## Longitudinal speed of sound and Poisson's ratio of crystals that contain oxygen: calculated values

In the table, calculated values of the longitudinal speed of sound and Poisson's ratio are given for 14 crystals that contain oxygen. The calculations were performed with UPET at the PET-OMAD-S+D3(BJ) level.

```
crystal                    longitudinal speed of sound (km/s)  Poisson's ratio
NaInW2O8 (P2)                                             4.9             0.33
InAgW2O8 (P2)                                             4.9             0.36
BaSnO3 (cubic perovskite)                                 6.3             0.24
LaOF (P4/nmm)                                             5.9             0.25
Na2Li2VInO6 (Cm)                                          4.3             0.37
GeO2 (rutile)                                             8.1             0.27
GeSnO4 (Cmmm)                                             7.2             0.30
Ba2TiSnO6 (Fm-3m)                                         6.7             0.24
BaSrZnMoO6 (F-43m)                                        6.2             0.31
GaBiSO6 (P312)                                            6.2             0.31
ZnO (wurtzite)                                            5.8             0.39
GaBiTeO6 (P312)                                           5.6             0.31
BaTiO3 (cubic perovskite)                                 7.3             0.23
GeO2 (P4_2/mnm)                                           8.0             0.28
```

A tendency is observed for the longitudinal speed of sound to be lower where the Poisson's ratio is higher. Not every pair fits. For GeO2 (P4_2/mnm) the Poisson's ratio is 0.28 and the longitudinal speed of sound is 8.0 km/s. For BaSnO3 they are 0.24 and 6.3 km/s. The longitudinal speed of sound of GeO2 (P4_2/mnm) is higher, although its Poisson's ratio is higher. For GeSnO4 relative to LaOF, too, the tendency is not observed. With 0.30 against 0.25, the Poisson's ratio of GeSnO4 is higher, whereas its longitudinal speed of sound of 7.2 km/s is higher than the value of 5.9 km/s found for LaOF. The Poisson's ratio ranges from 0.23 for BaTiO3 to 0.39 for ZnO. When the crystals are divided according to whether they contain indium, mean Poisson's ratios of 0.35 (for the 3 that do) and 0.28 (for the others) are found.